### Crystals that contain manganese, with calculated degree of spin polarisation near the Fermi level, maximum atomic spin moment and density of states near the Fermi level

Calculations with PW91 in VASP gave the degree of spin polarisation near the Fermi level, maximum atomic spin moment and density of states near the Fermi level of the 11 crystals that contain manganese listed here. The geometries used here came from an earlier relaxation with PBEsol.

| crystal | degree of spin polarisation (%) | max. spin moment of an atom (μB) | DOS within 0.2 eV of the Fermi level (states/eV per atom) |
|---|---|---|---|
| LiMnPd2 (Heusler) | 9 | 3.752 | 0.30 |
| K2MnAgF6 (Fm-3m) | 100 | 3.728 | 0.21 |
| CaMnBi2 (P4/nmm) | 10 | 3.420 | 0.66 |
| MnCdBi2 (P4/nmm) | 42 | 3.380 | 0.74 |
| LiMnBi2 (P4/nmm) | 23 | 3.224 | 0.71 |
| KMnCu3S4 (P-43m) | 100 | 2.566 | 0.61 |
| NbMnAs2 (P-3m1) | 20 | 2.164 | 0.63 |
| Mn6ZnSnC2 (P4/mmm) | 38 | 1.667 | 0.82 |
| TaMnB2 (Amm2) | 34 | 1.630 | 0.56 |
| MnCoB2 (P2_1/m) | 40 | 1.463 | 0.69 |
| MnFeGe4 (I422) | 19 | 1.290 | 0.54 |

In these data, the density of states near the Fermi level did not follow the degree of spin polarisation near the Fermi level in any recognisable way. Whether every one of these crystals can be made was not shown by these calculations. Some of them exist only on paper.